### Computed density and mean nearest-neighbour distance across crystals that contain tantalum

Using the unnamed code and r2SCAN, we calculated the density and mean nearest-neighbour distance of 11 crystals that contain tantalum, and the table that follows lists them for each crystal.

| crystal | density (g/cm³) | mean nearest-neighbour distance (Å) |
|---|---|---|
| TaAu3 (P4/mmm) | 18.4 | 2.8761 |
| Ta4Fe2IrOs (R-3m) | 16.4 | 2.7018 |
| Ta2Ni (I4/mcm) | 15.1 | 2.5565 |
| Ta2C (Fd-3m) | 14.9 | 2.1786 |
| TaNb2WC4 (P4/mmm) | 11.3 | 2.2216 |
| Ti3Ta3Cu2Ru4 (P-3m1) | 11.3 | 2.6653 |
| ZrTi2TaN4 (P4mm) | 8.4 | 2.1124 |
| ZrTaAlC (P-6m2) | 8.3 | 2.4000 |
| TaZn2N3 (Cmc2_1) | 7.8 | 1.9578 |
| TiTaSi3Ge (C2) | 7.3 | 2.5561 |
| YScTaNbO8 (P2) | 6.1 | 1.9592 |

Of all the crystals here, TaAu3 has the highest density (18.4 g/cm³), while YScTaNbO8 has the lowest (6.1 g/cm³). As a rule, though not without exceptions, the crystals whose mean nearest-neighbour distance is larger are also those whose density is higher. Contrary to this tendency, TiTaSi3Ge has a larger mean nearest-neighbour distance than Ta2C (2.5561 Å against 2.1786 Å), while its density is lower (7.3 g/cm³ against 14.9 g/cm³). Ta2Ni and TiTaSi3Ge have nearly equal mean nearest-neighbour distances, 2.5565 Å and 2.5561 Å, yet quite different densities, 15.1 g/cm³ and 7.3 g/cm³. Calculations of this kind do not show whether all of these crystals can actually be made, and some of them exist only on paper.